Each row gives one of 6 crystals of space group P-4m2, with the minimum direct gap and volume per atom calculated with revPBE in ABINIT.

```
crystal  minimum direct gap (eV)  volume per atom (Å³)
HfTiO4                      2.48                 10.98
HfGeO4                      1.07                 11.12
ZrHfO4                      4.36                 11.63
HfTiS4                      0.38                 19.85
ZrHfS4                      1.00                 21.05
ZrHfSe4                     0.44                 24.54
```

A larger volume per atom mostly goes with a smaller minimum direct gap. Compared with HfTiO4, ZrHfO4 has the larger volume per atom (11.63 Å³ against 10.98 Å³) and still the larger minimum direct gap (4.36 eV against 2.48 eV). ZrHfSe4 has the largest volume per atom in the table (24.54 Å³). The smallest belongs to HfTiO4 (10.98 Å³). Averaged over the 3 crystals that contain oxygen, the volume per atom is 11.24 Å³, against 21.81 Å³ for the rest. In the series ZrHfO4 11.63 Å³, ZrHfS4 21.05 Å³, ZrHfSe4 24.54 Å³, one element moves down its group and the volume per atom rises at each step.